For this table we calculated the ionisation energy and minimum direct gap of 6 films that contain silicon, using HSE06 as implemented in Quantum ESPRESSO. Before these calculations, the crystal structures had been relaxed with PBE.

| crystal | crystal structure | film | ionisation energy (eV) | minimum direct gap (eV) |
|---|---|---|---|---|
| Si3Cl(111) | – | 10 Å, H-capped, Cl at the surface | 6.313 | 2.3 |
| Si3F(111) | – | 10 Å, H-capped, F at the surface | 7.301 | 2.1 |
| TiSi3C4(11-20) | P3m1 | 7.8 Å | 5.131 | 1.5 |
| SiC(10-10) | P6_3mc | 10.7 Å, H-capped | 5.593 | 3.6 |
| Si3Br(111) | – | 10 Å, H-capped, Br at the surface | 5.905 | 2.2 |
| Si3H(111) | – | 10 Å, H-capped, H at the surface | 5.218 | 2.5 |

We see no clear connection between ionisation energy and minimum direct gap across these crystals. Among the crystals in the table, SiC(10-10) has the largest minimum direct gap at 3.6 eV, and TiSi3C4(11-20) has the smallest at 1.5 eV.